Crystals of three elements: mean nearest-neighbour distance and minimum direct gap

The mean nearest-neighbour distance and minimum direct gap shown below were not measured but calculated, with MS2 in GPAW, for 13 crystals of three elements. The mean atomic mass is listed only for comparison, since it can be found from the formula without any calculation.

| crystal | mean atomic mass (u) | mean nearest-neighbour distance (Å) | minimum direct gap (eV) |
|---|---|---|---|
| SrTiO3 (cubic perovskite) | 37 | 2.120 | 2.64 |
| CaCd2As2 (P-3m1) | 83 | 2.770 | 0.53 |
| BeSO4 (I-4) | 18 | 1.504 | 7.89 |
| Cd2TeSe (P-4m2) | 108 | 2.701 | 0.80 |
| NaLi2Sb (Heusler) | 40 | 2.932 | 2.35 |
| InAgO2 (R-3m) | 64 | 2.104 | 1.25 |
| CsClO3 (R3m) | 43 | 1.857 | 5.78 |
| YHF2 (P4/mmm) | 32 | 2.151 | 4.80 |
| MgSO4 (I-4) | 20 | 1.556 | 6.14 |
| GaInN2 (P3m1) | 53 | 2.015 | 0.27 |
| In2AsP (P3m1) | 84 | 2.577 | 0.49 |
| CsLi3S2 (P-3m1) | 36 | 2.498 | 3.30 |
| RbClO3 (R3m) | 34 | 1.820 | 5.69 |

There is a clear inverse trend between the minimum direct gap and the mean nearest-neighbour distance. On the whole, the crystals with a larger minimum direct gap show a smaller mean nearest-neighbour distance. The comparison of NaLi2Sb with GaInN2 goes against the trend. Although NaLi2Sb has the larger minimum direct gap of the two, 2.35 eV rather than 0.27 eV, its mean nearest-neighbour distance is larger: 2.932 Å against 2.015 Å. Reading down the column, we find that the mean nearest-neighbour distance is largest for NaLi2Sb, at 2.932 Å, and smallest for BeSO4, at 1.504 Å.